For 7 crystals of space group Fm-3m, the mean nearest-neighbour distance, band gap and elastic constant C11 listed here come from calculations with r2SCAN+D3(BJ), carried out in GPAW.

```
crystal  mean nearest-neighbour distance (Å)  band gap (eV)  C11 (GPa)
Li3Bi                                 2.8727            0.8       45.5
Li3Pb                                 2.8533            0.0       39.6
Li3In                                 2.8418            0.0       36.5
Li3Ag                                 2.7533            0.0       30.2
Li3Ge                                 2.6600            0.0       51.3
Li3As                                 2.6202            1.7       66.6
Li3P                                  2.5444            2.0       76.5
```

At one end of the range stands Li3P, whose elastic constant C11 of 76.5 GPa is the highest here. At the other end is Li3Ag, with 30.2 GPa. As a rule, crystals with a larger band gap here also have a higher elastic constant C11, though the pattern is not without exceptions. The comparison between Li3Bi and Li3Ge breaks the pattern. The band gap is 0.8 eV for Li3Bi and 0.0 eV for Li3Ge, but the elastic constant C11 of Li3Bi, 45.5 GPa, is lower than the 51.3 GPa found for Li3Ge.